The distance to the site's neighbours, maximum gap near the Fermi level and change in volume per atom of 11 point defects in crystals that contain oxygen were calculated with PBE+D3(BJ). The program was VASP. The results are in the table.

| crystal | crystal structure | defect | mean distance to neighbours (Å) | max. gap near the Fermi level (eV) | change in volume (%) |
|---|---|---|---|---|---|
| AlHO2 | Cmc2_1 | 12.5% Si, +0.8% biaxial strain in the (010) plane | 1.84 | 4.99 | 3.12 |
| CaH2O2 | P-3m1 | N-doped, cell of 30 atoms | 1.03 | 3.20 | 1.03 |
| AlClO | Pmmn | P-doped, cell of 24 atoms | 2.40 | 3.04 | 5.40 |
| ZrO2 | CdI2 type | 16.7% N | 2.18 | 2.45 | 0.09 |
| AlInO3 | R3m | 8.33% N | 1.91 | 1.65 | 0.82 |
| LiInO2 | P4/nmm | 25% Mg, +1.5% biaxial strain in the (001) plane | 1.92 | 1.42 | 2.00 |
| SnO | Pmn2_1 | 25% F, −0.5% biaxial strain in the (010) plane | 2.42 | 1.07 | -1.04 |
| CrO3 | Ama2 | 4.17% N | 1.62 | 1.01 | -0.75 |
| Hg2SiO4 | Fddd | Ga-doped, cell of 28 atoms | 1.87 | 0.95 | -0.43 |
| ZnPb3O4 | P4mm | 8.33% In | 2.21 | 0.77 | -0.76 |
| NiO2 | P-3m1 | Cu-doped, −0.5% biaxial strain in the (0001) plane, cell of 27 atoms | 1.93 | 0.30 | -0.39 |

As a rule, the maximum gap near the Fermi level is larger in the crystals whose change in volume per atom is larger. The rule is not strict. Cu-doped NiO2 has a larger change in volume per atom than SnO with 25% F (-0.39 % against -1.04 %). Yet its maximum gap near the Fermi level is smaller: 0.30 eV against 1.07 eV. Split the table in two. The 3 crystals that contain aluminium have a mean maximum gap near the Fermi level of 3.23 eV. The rest have 1.40 eV. AlHO2 with 12.5% Si has the largest maximum gap near the Fermi level in the table, 4.99 eV. The smallest maximum gap near the Fermi level belongs to Cu-doped NiO2, with 0.30 eV.